Band gap, ionisation energy and electron affinity for a set of films that contain phosphorus

For 7 films that contain phosphorus I computed band gap, ionisation energy and electron affinity at the HSE06@PBE level in GPAW. The table gives the values. The crystal structures were relaxed beforehand with PBE.

```
crystal          crystal structure    film  band gap (eV)  ionisation energy (eV)  electron affinity (eV)
AlGa2As2P(100)                Imm2   6.0 Å           1.04                   5.652                    4.61
LiPN2(110)                   I-42d   6.4 Å           4.47                   6.899                    2.43
Ga2AsP(100)                 Pmn2_1   5.9 Å           1.62                   5.877                    4.26
K2Pb2SbP(11-20)               P3m1   6.7 Å           0.78                   3.700                    2.92
SrCd2P2(0001)                P-3m1  14.6 Å           1.38                   4.624                    3.24
BP(110)                zinc blende   6.4 Å           1.44                   6.215                    4.78
GaAlP2(11-20)                  R3m   3.9 Å           2.84                   6.307                    3.46
```

As a rule, the band gap is larger where the ionisation energy is higher, though not in every case. This does not hold for AlGa2As2P(100) and SrCd2P2(0001). Although AlGa2As2P(100) has the higher ionisation energy (5.652 eV against 4.624 eV), its band gap of 1.04 eV is smaller than that of SrCd2P2(0001), 1.38 eV. The largest value of band gap in this set, 4.47 eV, is that of LiPN2(110). The smallest, 0.78 eV, is that of K2Pb2SbP(11-20).